# Band gaps, crystals of space group P2/m that contain nitrogen

Calculated band gaps of 13 crystals of space group P2/m that contain nitrogen. Method LDA, program GPAW 26.7.0. Prior structure relaxation: PBEsol. The mean atomic mass is not a calculated result. It follows from the formula.

| crystal | mean atomic mass (u) | band gap (eV) |
|---|---|---|
| YSc5N6 | 33.1 | 0.000 |
| YScN2 | 40.5 | 0.000 |
| HfTiN2 | 63.6 | 0.000 |
| Zr2Hf3TiN6 | 70.8 | 0.000 |
| ZrHfN2 | 74.4 | 0.000 |
| YScAlN3 | 33.8 | 0.306 |
| ScAlN2 | 25.0 | 0.564 |
| LuSc2InN4 | 54.5 | 0.600 |
| YSc2InN4 | 43.7 | 0.699 |
| ScGaN2 | 35.7 | 0.783 |
| Sc3AlInN5 | 34.7 | 0.884 |
| YScInN3 | 48.5 | 1.024 |
| ScInN2 | 46.9 | 1.111 |

With one element replaced down its group (ScAlN2 0.564 eV, ScGaN2 0.783 eV, ScInN2 1.111 eV), band gap goes up at each step. Here, knowing band gap says little about mean atomic mass. Mean band gap: 0.864 eV for the 5 crystals that contain indium, 0.207 eV for the rest.

Band gaps from LDA are usually smaller than measured ones.